## Mean nearest-neighbour distance, effective electron mass and density for a set of crystals of space group P3m1 that contain sulfur

Calculations with r2SCAN in VASP gave the mean nearest-neighbour distance, effective electron mass and density of 6 crystals of space group P3m1 that contain sulfur, which are listed here. Unlike the other columns, the mean atomic mass follows directly from the formula.

\begin{tabular}{lrrrr}
\hline
crystal & mean nearest-neighbour distance (Å) & electron mass (mₑ) & density (g/cm³) & mean atomic mass (u) \\
\hline
BaHfS3 & 2.669 & 0.914 & 5.401 & 82.40 \\
Ge3TeSeS & 2.654 & 0.263 & 5.245 & 76.09 \\
ZnCdSeS & 2.459 & 0.140 & 4.996 & 72.21 \\
ZnCd2SeS2 & 2.485 & 0.140 & 4.893 & 72.22 \\
Zn2BeSeS2 & 2.242 & 0.211 & 4.147 & 47.14 \\
Mg4TeSeS2 & 2.517 & 0.277 & 2.939 & 45.99 \\
\hline
\end{tabular}

The largest mean nearest-neighbour distance in the table belongs to BaHfS3, at 2.669 Å. The smallest mean nearest-neighbour distance belongs to Zn2BeSeS2, at 2.242 Å. As a rule, though with exceptions, the crystals with a larger mean nearest-neighbour distance also have a larger effective electron mass. ZnCd2SeS2 and Zn2BeSeS2 run against this tendency: ZnCd2SeS2 has the larger mean nearest-neighbour distance (2.485 Å against 2.242 Å), yet its effective electron mass is smaller (0.140 mₑ against 0.211 mₑ). BaHfS3 and Ge3TeSeS match closely in mean nearest-neighbour distance (2.669 Å, 2.654 Å) but not in effective electron mass (0.914 mₑ, 0.263 mₑ).